### Computed mean nearest-neighbour distance and net spin moment per atom of crystals of four elements

The table lists the mean nearest-neighbour distance and net spin moment per atom of 12 crystals of four elements, calculated with PBEsol in VASP. Unlike the other columns, the mean atomic mass follows from the formula alone.

| crystal | structure | mean nearest-neighbour distance (Å) | mean atomic mass (u) | net moment per atom (μB) |
|---|---|---|---|---|
| Co2Ni2PdPt3 | Amm2 | 2.595 | 116 | 0.8 |
| EuCdCuPd | F-43m | 2.918 | 109 | 1.7 |
| VPd3Pt2Si3 | Pm | 2.434 | 94 | 0.3 |
| BaCrTeS | Pmm2 | 2.661 | 87 | 1.0 |
| MnNi9PtRu | P4mm | 2.481 | 73 | 0.5 |
| Co3PtRu2Si3 | Amm2 | 2.357 | 73 | 0.5 |
| ZnFe2Co4Si | R-3m | 2.375 | 55 | 1.2 |
| ZrCo2PbO6 | P4/mmm | 1.990 | 51 | 0.0 |
| Nb2Cr3WN6 | Cmmm | 2.102 | 51 | 0.5 |
| Rb2MnAgF6 | Fm-3m | 2.202 | 45 | 0.4 |
| TiFeSb2O6 | Pmm2 | 1.923 | 44 | 0.4 |
| KLaCo2O6 | P4/mmm | 2.033 | 39 | 0.5 |

The net spin moment per atom ranges from 0.0 μB for ZrCo2PbO6 to 1.7 μB for EuCdCuPd. Ranked by mean nearest-neighbour distance, the crystals largely follow the same ranking in net spin moment per atom, but the match is not exact. The tendency does not hold for VPd3Pt2Si3 and KLaCo2O6. Although VPd3Pt2Si3 has a larger mean nearest-neighbour distance (2.434 Å against 2.033 Å), its net spin moment per atom is smaller (0.3 μB against 0.5 μB). A close match in mean nearest-neighbour distance (2.357 Å for Co3PtRu2Si3, 2.375 Å for ZnFe2Co4Si) does not carry over to net spin moment per atom, which is 0.5 μB for Co3PtRu2Si3 and 1.2 μB for ZnFe2Co4Si.